**Crystals of space group Fm-3m, with calculated density, transverse speed of sound and shear modulus**

Below are 11 crystals of space group Fm-3m. For each, the table gives density, transverse speed of sound and shear modulus as calculated with PBE in VASP.

```
crystal    density (g/cm³)  transverse speed of sound (km/s)  shear modulus (GPa)
Ba2ZrTiO6              6.0                              4.01                97.27
BaCaRu2O6              6.3                              3.52                77.61
Ba2GdSbO6              6.8                              3.26                72.82
CrW3                  16.6                              2.85               134.97
Cs2SnBr6               4.0                              1.00                 4.04
Li3As                  2.8                              3.42                32.33
AlMo3                  8.4                              2.76                63.98
Cs2NaGaF6              4.5                              1.92                16.74
BaSrHf2O6              7.8                              3.60               101.06
Cs2SnCl6               3.2                              1.19                 4.50
Mg7Ta                  3.5                              2.93                29.66
```

Shear modulus and density tend to rise together. Where the shear modulus is higher, the density is mostly higher. An example that breaks the trend is Ba2ZrTiO6, whose shear modulus of 97.27 GPa is higher than the 63.98 GPa of AlMo3, but whose density of 6.0 g/cm³ is lower than the 8.4 g/cm³ of AlMo3. A further case runs against the trend. Li3As has a higher shear modulus than Cs2SnBr6 (32.33 GPa and 4.04 GPa). Even so, the density of Li3As is lower than that of Cs2SnBr6 (2.8 g/cm³ and 4.0 g/cm³). Crystals that contain caesium number 3. On average their density is 3.9 g/cm³. For the remaining crystals it is 7.3 g/cm³. CrW3 has the highest density in the table, 16.6 g/cm³. Li3As has the lowest density, 2.8 g/cm³.